I calculated the volume per atom and minimum direct gap of 7 crystals that contain nitrogen with PBE+D3(BJ), using VASP, and the values are collected below. The mean atomic mass is taken from the formula and is not an output of the calculations.

```json
[
  {"crystal": "Ga3InN4", "structure": "P3m1", "volume per atom (Å³)": 12.544, "minimum direct gap (eV)": 0.6, "mean atomic mass (u)": 47.5},
  {"crystal": "AlB5P3N3", "structure": "Cm", "volume per atom (Å³)": 11.848, "minimum direct gap (eV)": 1.1, "mean atomic mass (u)": 18.0},
  {"crystal": "ZrIN", "structure": "R-3m", "volume per atom (Å³)": 20.635, "minimum direct gap (eV)": 1.8, "mean atomic mass (u)": 77.4},
  {"crystal": "HfNCl", "structure": "Pmmn", "volume per atom (Å³)": 19.142, "minimum direct gap (eV)": 2.2, "mean atomic mass (u)": 76.0},
  {"crystal": "ScAl2N3", "structure": "P-3m1", "volume per atom (Å³)": 10.983, "minimum direct gap (eV)": 2.5, "mean atomic mass (u)": 23.5},
  {"crystal": "AlB3N4", "structure": "P-43m", "volume per atom (Å³)": 6.957, "minimum direct gap (eV)": 3.6, "mean atomic mass (u)": 14.4},
  {"crystal": "AlB7N8", "structure": "Fmm2", "volume per atom (Å³)": 9.425, "minimum direct gap (eV)": 3.7, "mean atomic mass (u)": 13.4}
]
```

Of all entries, AlB7N8 shows the largest minimum direct gap, at 3.7 eV, while the smallest minimum direct gap belongs to Ga3InN4, at 0.6 eV. As a tendency, the crystals whose minimum direct gap is larger have a smaller volume per atom. This does not hold for ZrIN and Ga3InN4. With 1.8 eV against 0.6 eV, ZrIN has the larger minimum direct gap, yet its volume per atom is larger: 20.635 Å³ against 12.544 Å³.